Crystals that contain iron: density of states near the Fermi level, degree of spin polarisation near the Fermi level and net spin moment per atom

We ran LDA calculations in VASP for 17 crystals that contain iron, and the table gives their density of states near the Fermi level, degree of spin polarisation near the Fermi level and net spin moment per atom. The mean atomic mass is not a result of the calculations. It follows directly from the formula.

| crystal | DOS within 0.2 eV of the Fermi level (states/eV per atom) | mean atomic mass (u) | degree of spin polarisation (%) | net moment per atom (μB) |
|---|---|---|---|---|
| LiFeS2 (P-3m1) | 0.889 | 31.73 | 78.3 | 0.240 |
| Fe2MoB4 (Immm) | 0.561 | 35.84 | 48.0 | 0.170 |
| Fe2B (I4/mcm) | 1.057 | 40.83 | 18.3 | 0.725 |
| InFeO3 (P6_3/mmc) | 0.654 | 43.73 | 83.8 | 0.501 |
| ScFe2BiO6 (R3) | 0.550 | 46.16 | 78.5 | 0.593 |
| Fe2Si (P-3m1) | 0.692 | 46.59 | 31.9 | 0.631 |
| MnFe2Si (Heusler) | 1.030 | 48.68 | 94.8 | 0.746 |
| Fe3Co3Si2 (R3m) | 0.804 | 50.06 | 36.0 | 1.205 |
| MnFe (CsCl type) | 1.244 | 55.39 | 50.8 | 1.425 |
| FeCo2Ni3 (P2/m) | 1.105 | 58.30 | 60.0 | 1.242 |
| Fe3Ge (Cu3Au type) | 1.172 | 60.04 | 41.8 | 1.445 |
| MnFeGe (P6_3/mmc) | 0.789 | 61.14 | 3.6 | 0.839 |
| Fe3Co4Pt (I4/mmm) | 0.921 | 74.79 | 34.0 | 1.805 |
| MnFeCo3Pd3 (Pmmm) | 1.313 | 75.86 | 0.4 | 1.224 |
| Mn2FePd3 (Cmmm) | 1.147 | 80.83 | 12.3 | 1.727 |
| FePd6Sb (P4/mmm) | 0.823 | 102.02 | 43.3 | 0.555 |
| Fe2Ni2Pt5Si (P4/mmm) | 1.135 | 123.26 | 35.8 | 0.797 |

The largest net spin moment per atom in the table belongs to Fe3Co4Pt, at 1.805 μB. At the other end is Fe2MoB4, with 0.170 μB. In most pairs, the crystal with the higher density of states near the Fermi level also has the larger net spin moment per atom. Compare MnFeCo3Pd3 with Fe3Co4Pt. With 1.313 states/eV per atom, MnFeCo3Pd3 has a higher density of states near the Fermi level than Fe3Co4Pt (0.921 states/eV per atom), and still its net spin moment per atom of 1.224 μB is smaller than that of Fe3Co4Pt, which is 1.805 μB. For the 4 crystals that contain cobalt, the mean net spin moment per atom is 1.369 μB. For all other crystals it is 0.800 μB.